Below are maximum gap near the Fermi level and defect formation energy for 8 point defects in crystals that contain silicon. The values come from PBE calculations run in Quantum ESPRESSO.

\begin{tabular}{lrrrr}
\hline
crystal & crystal structure & defect & max. gap near the Fermi level (eV) & defect formation energy (eV) \\
\hline
Mg4ZrSi2SnN8 & P1 & Sn-on-Si antisite (site 2 of 2), cell of 32 atoms & 2.215 & 3.801 \\
Mg2SiGeO6 & R3 & Ge interstitial, cell of 41 atoms & 1.959 & 7.809 \\
SnSiO4 & P2\_1 & O interstitial, cell of 25 atoms & 1.678 & 1.356 \\
Si2SnC3 & Imm2 & C-on-Si antisite, cell of 30 atoms & 1.051 & 3.951 \\
Si5SnC6 & P3m1 & Si-on-C antisite (site 5 of 6), cell of 36 atoms & 0.806 & 2.225 \\
Si5Ge3 & R3m & Si-on-Ge antisite (site 3 of 3), cell of 32 atoms & 0.582 & 0.040 \\
SiC & P3m1 & Si vacancy (site 3 of 5), cell of 39 atoms & 0.415 & 6.778 \\
TiSiC2 & P6\_3mc & Ti vacancy, cell of 31 atoms & 0.239 & 7.103 \\
\hline
\end{tabular}

No clear link between defect formation energy and maximum gap near the Fermi level appears here. Of the crystals listed, 4 contain carbon. For them the maximum gap near the Fermi level averages 0.628 eV. The remaining crystals average 1.609 eV.

The defects are neutral. Their energies refer to atoms exchanged with the pure elements.